This table holds calculated lattice parameter a, elastic constant C33 and elastic constant C13 for 10 crystals of the NiAs type. The calculations used PBEsol and were run in VASP. The mean atomic mass column is derived from the formulas, not from the calculations.

| crystal | mean atomic mass (u) | a (Å) | C33 (GPa) | C13 (GPa) |
|---|---|---|---|---|
| InI | 120.9 | 4.6332 | 29.9 | 18 |
| BaO | 76.7 | 3.7458 | 172.3 | 38 |
| LaI | 132.9 | 3.9082 | 93.1 | 39 |
| AlAs | 51.0 | 3.7365 | 154.8 | 61 |
| PtBi | 202.0 | 4.3662 | 229.2 | 89 |
| CdO | 64.2 | 3.2645 | 288.5 | 97 |
| CoSb | 90.3 | 3.8222 | 259.5 | 104 |
| NiS | 45.4 | 3.4059 | 243.8 | 117 |
| ZrN | 52.6 | 3.1651 | 542.8 | 134 |
| VAs | 62.9 | 3.2170 | 304.6 | 151 |

Of the crystals in the table, ZrN has the highest elastic constant C33, at 542.8 GPa, and InI has the lowest elastic constant C33, at 29.9 GPa. Where the elastic constant C13 is higher, the elastic constant C33 is mostly higher too. The tendency does not hold for NiS and CdO. With 117 GPa against 97 GPa, NiS has the higher elastic constant C13, but its elastic constant C33, 243.8 GPa, is lower than that of CdO, 288.5 GPa.